### Volume per atom and density of crystals with the half-Heusler structure

Below, the volume per atom and density of 8 crystals with the half-Heusler structure are shown. These values were obtained from MS2 calculations in GPAW 26.7.0. The column of mean atomic mass comes from the formula, not from the calculations.

| crystal | volume per atom (Å³) | mean atomic mass (u) | density (g/cm³) |
|---|---|---|---|
| TaFeSb | 16.945 | 119.5 | 11.71 |
| NbRhSn | 19.280 | 104.8 | 9.03 |
| LiTlC | 14.089 | 74.4 | 8.77 |
| TiNiSn | 16.907 | 75.1 | 7.38 |
| ScRhSe | 18.439 | 75.6 | 6.81 |
| LiInC | 12.914 | 44.6 | 5.73 |
| LiGaC | 10.324 | 29.6 | 4.75 |
| LiAlC | 9.799 | 15.3 | 2.59 |

Crystals with a higher mean atomic mass mostly have a larger volume per atom as well. This is a tendency, not a strict rule. Against this tendency, the volume per atom of TaFeSb (16.945 Å³) is smaller than that of NbRhSn (19.280 Å³), although TaFeSb has a higher mean atomic mass (119.5 u against 104.8 u). Down one group, with all else kept, the volume per atom rises step by step: LiAlC 9.799 Å³, LiGaC 10.324 Å³, LiInC 12.914 Å³, LiTlC 14.089 Å³.